**Point defects in crystals that contain tin compared by substitution energy and change in volume per atom**

The table below gives the calculated substitution energy and change in volume per atom of 7 point defects in crystals that contain tin, obtained with PET-OMat-S in UPET 0.3.1.

| crystal | crystal structure | defect | substitution energy (eV) | change in volume (%) |
|---|---|---|---|---|
| NaSnSb | P6_3mc | Te-doped, cell of 24 atoms | -0.272 | 0.72 |
| Sn3PbSe4 | Pm-3m | In-doped, cell of 32 atoms | 0.041 | -0.30 |
| NaAgSn | P6_3/mmc | Al-doped, cell of 36 atoms | 0.546 | -1.03 |
| BeSnAs2 | I-42d | Ge-doped, cell of 32 atoms | 0.151 | -1.32 |
| Cd2Sn2AsP3 | C2 | Zn-doped, cell of 32 atoms | -0.236 | -1.44 |
| Cu2ZnSnSe4 | I-42m | Pd-doped, cell of 32 atoms | 1.312 | -1.82 |
| Cu2ZnSnS4 | I-4 | V-doped, cell of 32 atoms | -0.763 | -2.01 |

Knowing the change in volume per atom of a crystal here says little about its substitution energy. The change in volume per atom ranges from -2.01 % for V-doped Cu2ZnSnS4 to 0.72 % for Te-doped NaSnSb.

The energies are for neutral defects, taking the pure elements as the source and sink of atoms.